Comparison of band gaps across crystals that contain tellurium

For 10 crystals that contain tellurium, the band gaps were calculated with WC in GPAW 26.7.0. The results follow. Relaxation of the structures was done separately, with r2SCAN, before the present calculations. The column of mean atomic mass derives from composition alone.

| crystal | structure | band gap (eV) | mean atomic mass (u) |
|---|---|---|---|
| Zn3BeTe4 | P-43m | 1.641 | 89.4 |
| WTeO6 | P2/m | 1.148 | 50.9 |
| Mg2Cd2Te3S | Pmm2 | 1.001 | 86.0 |
| LaCuTe2 | R-3m | 0.729 | 114.4 |
| WTeO6 | P6/mmm | 0.230 | 50.9 |
| GeSnTeSe | P4/mmm | 0.000 | 99.5 |
| Cd2Hg2Te3Se | P3m1 | 0.000 | 136.0 |
| Sn3TeSe2 | P2/m | 0.000 | 106.9 |
| GeBi2Te4 | I-4m2 | 0.000 | 143.0 |
| CdHgTeSe | Pm | 0.000 | 129.9 |

A higher mean atomic mass generally goes with a smaller band gap. Zn3BeTe4 and WTeO6 (P6/mmm) depart from this. Zn3BeTe4 has the higher mean atomic mass (89.4 u against 50.9 u), yet its band gap is larger (1.641 eV against 0.230 eV). Dividing the table by whether the crystals contain selenium gives 4 crystals with a mean band gap of 0.000 eV and a remainder with a mean of 0.791 eV.